## Minimum direct gap, ionisation energy and electron affinity computed for films that contain indium

We collect here the minimum direct gap, ionisation energy and electron affinity of 10 films that contain indium. Each value was computed with PBE+D3(BJ) using CP2K. All calculations start from structures that had been relaxed with PBEsol.

```
crystal,crystal structure,film,minimum direct gap (eV),ionisation energy (eV),electron affinity (eV)
Al4InP5(11-20),R3m,3.9 Å,2.289,6.176,3.9
In2Si2O7(110),C2/m,5.2 Å,2.153,7.383,5.3
GaInO3(0001),R-3,18.8 Å,1.740,6.272,4.5
AlGa3In2N6(10-10),P31m,9.9 Å,1.251,5.410,4.2
Ga2InN3(100),Cmc2_1,5.0 Å,1.173,5.906,4.7
Ga2InAs3(110),Cmc2_1,12.0 Å,0.963,4.957,4.0
In5SbAs3P(11-20),R3m,8.7 Å,0.899,4.852,4.0
InCuSe2(11-20),P3m1,6.1 Å,0.817,5.015,4.4
InN(110),zinc blende,5.3 Å,0.768,5.153,4.5
In2SbAs(11-20),R3m,11.2 Å,0.598,4.577,4.0
```

The data show a tendency for the ionisation energy and the minimum direct gap to move together. A crystal with a higher ionisation energy mostly has a larger minimum direct gap. A counterexample is found in InN(110) and Ga2InAs3(110). With 5.153 eV against 4.957 eV, InN(110) has the higher ionisation energy. With 0.768 eV against 0.963 eV, its minimum direct gap is still smaller than that of Ga2InAs3(110). At 2.289 eV, the minimum direct gap of Al4InP5(11-20) is the largest in the set. At 0.598 eV, that of In2SbAs(11-20) is the smallest.